Below: density of states near the Fermi level and work function for 11 films that contain zinc, as calculated with r2SCAN in the unnamed code. Geometry: relaxed with PBE prior to the calculations recorded here.

| crystal | crystal structure | film | DOS within 0.2 eV of the Fermi level (states/eV per atom) | work function (eV) |
|---|---|---|---|---|
| ZnPb(110) | CsCl type | 7.8 Å | 0.5 | 4.05 |
| Zn2NiPd(110) | Pmmm | 4.3 Å | 0.4 | 4.54 |
| ZnAgPt2(110) | P4/mmm | 8.1 Å | 0.4 | 4.84 |
| Na2Zn(101) | I4/mcm | 4.5 Å | 0.4 | 2.61 |
| ZnPd(101) | P4/mmm | 13.3 Å | 0.3 | 4.65 |
| Mg3Zn4Cu2O9(010) | – | 15 Å, Cu at the surface | 0.1 | 5.64 |
| ZnCu2PbS4(100) | I-4 | 13.9 Å | 0.6 | 5.59 |
| Zn2Cu5(11-20) | R-3m | 5.3 Å | 0.3 | 4.33 |
| LaZnNiSi(100) | Cmmm | 10.4 Å | 0.6 | 3.61 |
| MnZnPd4(010) | P2_1/m | 4.1 Å | 0.4 | 4.66 |
| ZnCuS2(11-20) | P3m1 | 9.4 Å | 0.5 | 6.02 |

In this table, knowing the work function of a crystal said little about its density of states near the Fermi level. The density of states near the Fermi level of Mg3Zn4Cu2O9(010) (0.1 states/eV per atom) differed clearly from that of ZnCu2PbS4(100) (0.6 states/eV per atom), even though their work function was nearly equal (5.64 eV and 5.59 eV). Of the crystals in the table, ZnCuS2(11-20) had the largest work function (6.02 eV) and Na2Zn(101) the smallest work function (2.61 eV).